# Calculated distance to the site's neighbours and density of states near the Fermi level for point defects in crystals that contain hafnium

The distance to the site's neighbours and density of states near the Fermi level of 13 point defects in crystals that contain hafnium are given in the table. All of them were obtained from calculations with PBEsol in Quantum ESPRESSO.

```
crystal	crystal structure	defect	mean distance to neighbours (Å)	DOS within 0.4 eV of the Fermi level (states/eV per atom)
Hf2Pd	I4/mmm	25% Zr	3.117	0.7
Zr3Hf3Al2N2	Amm2	25% Ga	2.847	0.5
Hf2HC	R-3m	P-doped, cell of 28 atoms	2.434	0.4
ZrHf2Ti4N7	I4mm	14.3% Cl	2.756	0.4
Zr2Hf2TiN5	R-3m	20% B	2.332	0.4
Hf2TiN3	Immm	O-doped, cell of 30 atoms	2.279	0.4
HfNbN2	P-6m2	Zr-doped, cell of 36 atoms	2.264	0.4
ZrHfN2	P-3m1	16.7% Ta	2.208	0.3
Zr4HfN5	Immm	C-doped, cell of 30 atoms	2.266	0.3
Zr2HfN3	P-6m2	25% W	2.196	0.3
HfN	NiAs type	25% Zr, −3% biaxial strain in the (0001) plane	2.253	0.3
Hf2Nb2CN3	Pm	Bi-doped, cell of 32 atoms	2.378	0.3
HfTa2NbN4	P-6m2	Ti-doped, cell of 32 atoms	2.199	0.3
```

There is a tendency for a larger distance to the site's neighbours to go with a higher density of states near the Fermi level. It is a tendency, not a strict rule. Compare Bi-doped Hf2Nb2CN3 with Zr-doped HfNbN2: the distance to the site's neighbours is 2.378 Å for Bi-doped Hf2Nb2CN3 and 2.264 Å for Zr-doped HfNbN2, so Bi-doped Hf2Nb2CN3 has the larger distance to the site's neighbours. Even so, its density of states near the Fermi level of 0.3 states/eV per atom is lower than the 0.4 states/eV per atom of Zr-doped HfNbN2. Hf2Pd with 25% Zr has the largest distance to the site's neighbours in the table, at 3.117 Å. The smallest distance to the site's neighbours belongs to Zr2HfN3 with 25% W, at 2.196 Å.